Table of transverse speed of sound, estimated Vickers hardness and formation energy for crystals of space group Cm

UPET was used with PET-MAD-S 1.6 for all entries. The table holds transverse speed of sound, estimated Vickers hardness and formation energy. It covers 8 crystals of space group Cm.

<table>
<tr><th>crystal</th><th>transverse speed of sound (km/s)</th><th>estimated Vickers hardness (GPa)</th><th>formation energy (eV/atom)</th></tr>
<tr><td>Ga4SbAsP2</td><td>2.89</td><td>6.1</td><td>-0.3782</td></tr>
<tr><td>Al2Ga3In3Sb8</td><td>2.13</td><td>3.6</td><td>-0.2256</td></tr>
<tr><td>Al2GaSb2As</td><td>2.66</td><td>4.8</td><td>-0.3372</td></tr>
<tr><td>Al4Sb2AsP</td><td>3.05</td><td>5.3</td><td>-0.4226</td></tr>
<tr><td>Al2In3As2P3</td><td>2.80</td><td>5.1</td><td>-0.4875</td></tr>
<tr><td>Al3Ga2InP2N4</td><td>4.03</td><td>10.7</td><td>-0.5973</td></tr>
<tr><td>Al3GaInSb5</td><td>2.31</td><td>3.8</td><td>-0.2460</td></tr>
<tr><td>In8SbAs6P</td><td>2.08</td><td>3.6</td><td>-0.3479</td></tr>
</table>

Al3Ga2InP2N4 has the highest transverse speed of sound in the table, at 4.03 km/s. In8SbAs6P has the lowest, at 2.08 km/s. There is a trend here. Where the estimated Vickers hardness is higher, the transverse speed of sound is mostly higher as well.

Ga4SbAsP2 and Al4Sb2AsP break this trend. Ga4SbAsP2 has the higher estimated Vickers hardness of the two, 6.1 GPa against 5.3 GPa. Yet its transverse speed of sound is lower: 2.89 km/s against 3.05 km/s. Group the crystals by whether they contain phosphorus. The 5 that do average 2.97 km/s in transverse speed of sound. The others average 2.37 km/s.